Below are 11 crystals that contain barium with their minimum direct gaps. The values were calculated with r2SCAN, using VASP. Structure relaxation was done earlier, with PBEsol. Unlike the other columns, the mean atomic mass follows directly from the formula.

\begin{tabular}{lrrr}
\hline
crystal & structure & mean atomic mass (u) & minimum direct gap (eV) \\
\hline
Ba6SiGeO10 & I-42m & 60.3 & 3.8 \\
BaBiClO2 & Cmcm & 82.8 & 3.8 \\
BaZr2SnO6 & Pmm2 & 53.4 & 3.4 \\
BaSrTiSnO6 & Pmmm & 48.8 & 3.4 \\
Ba2ScTaO6 & P4/mmm & 59.7 & 3.3 \\
BaTi2PbO6 & Amm2 & 53.6 & 2.8 \\
BaSrTiO4 & I4mm & 48.1 & 2.5 \\
BaSn2PbO6 & Pmm2 & 67.8 & 2.5 \\
Ba2SrTi3O9 & Cmmm & 43.3 & 2.4 \\
BaAlS2F & P4/mmm & 49.5 & 1.1 \\
BaPbO3 & Imma & 78.5 & 0.4 \\
\hline
\end{tabular}

The 3 crystals that contain lead have a mean minimum direct gap of 1.9 eV. For the others the mean is 3.0 eV. For this set, the minimum direct gap and the mean atomic mass appear unrelated.

The calculations do not establish that all of these crystals can be made. A few of them exist only on paper.